A table of surface energy, mean nearest-neighbour distance, work function and density of states near the Fermi level for films that contain tantalum

Consider the 16 films that contain tantalum in the table below, whose surface energy, mean nearest-neighbour distance, work function and density of states near the Fermi level have been obtained from PBEsol calculations run in the unnamed plane-wave code.

```
crystal,crystal structure,film,surface energy (J/m²),mean nearest-neighbour distance (Å),work function (eV),DOS within 0.2 eV of the Fermi level (states/eV per atom)
TaNbC2(10-10),R-3m,5.4 Å,3.6,2.04,4.195,0.4
Ta3WMo2(010),Amm2,8.0 Å,3.6,2.59,4.027,1.0
TaNb(010),Cmmm,13.9 Å,2.5,2.78,4.712,1.3
TaMo2(100),Fmmm,4.8 Å,3.6,2.52,4.082,1.5
Ta8Co(110),I4/mmm,13.5 Å,2.7,2.71,4.884,0.9
Ta2VC3(010),Immm,6.5 Å,1.7,2.09,3.725,0.5
TaWN2(010),Cm,4.5 Å,1.6,1.96,3.791,0.3
TaC(11-20),WC type,6.0 Å,2.9,2.11,4.012,0.5
Ta2CN(100),Imm2,6.0 Å,3.2,2.09,4.416,0.6
ZrTa2C3(10-10),P-3m1,8.3 Å,3.9,2.08,4.502,0.3
TaSi2(11-20),P6_222,8.7 Å,2.3,2.53,4.215,0.3
TiTaC2(11-20),R-3m,7.7 Å,3.8,2.11,3.990,0.3
Ta2NbN3(10-10),P-62c,13.5 Å,3.4,2.04,4.551,0.4
TaNb2WO8(010),Cmm2,10.5 Å,1.3,1.95,4.197,0.4
TaVO4(010),Cmmm,13.3 Å,0.6,1.95,4.711,0.5
TaPd8(100),I4/mmm,16.5 Å,2.1,2.69,4.816,0.9
```

In this set of crystals, knowing the surface energy tells us little about the mean nearest-neighbour distance. The surface energy ranges from 0.6 J/m² for TaVO4(010) up to 3.9 J/m² for ZrTa2C3(10-10).